### Calculated effective electron mass, minimum direct gap and formation energy of crystals of four elements

Listed here are 9 crystals of four elements with their effective electron mass, minimum direct gap and formation energy. The values were calculated with PBEsol, using VASP. Unlike the other columns, the mean atomic mass comes from the formula rather than from the calculations.

\begin{tabular}{lrrrr}
\hline
crystal & electron mass (mₑ) & mean atomic mass (u) & minimum direct gap (eV) & formation energy (eV/atom) \\
\hline
MgHfB2O6 (R-3) & 1.9 & 32.04 & 5.07 & -2.94 \\
Ca6SeSO4 (P-3m1) & 0.5 & 34.62 & 1.69 & -2.61 \\
MgZn2GeO4 (Ima2) & 0.8 & 36.46 & 1.17 & -1.53 \\
SrLi4Se2Cl2 (P4/mmm) & 0.7 & 38.25 & 2.88 & -1.53 \\
Sc2GaInN4 (Pm) & 0.2 & 41.31 & 1.67 & -1.01 \\
Ba3ZrTi2O9 (P4mm) & 0.6 & 49.53 & 2.01 & -3.26 \\
Sc2AgAsSe2 (I-4m2) & 1.1 & 71.77 & 1.43 & -0.89 \\
SrCdAsF (P4/nmm) & 0.2 & 73.49 & 0.94 & -1.85 \\
Mg3Pb3SeS5 (P3m1) & 0.4 & 77.82 & 1.05 & -0.94 \\
\hline
\end{tabular}

In this table the largest minimum direct gap belongs to MgHfB2O6 (5.07 eV) and the smallest to SrCdAsF (0.94 eV). There is a general tendency for the minimum direct gap to be smaller in crystals with a higher mean atomic mass. One exception is Ba3ZrTi2O9: its mean atomic mass of 49.53 u is higher than the 36.46 u of MgZn2GeO4, but its minimum direct gap, 2.01 eV, is larger than that of MgZn2GeO4, 1.17 eV.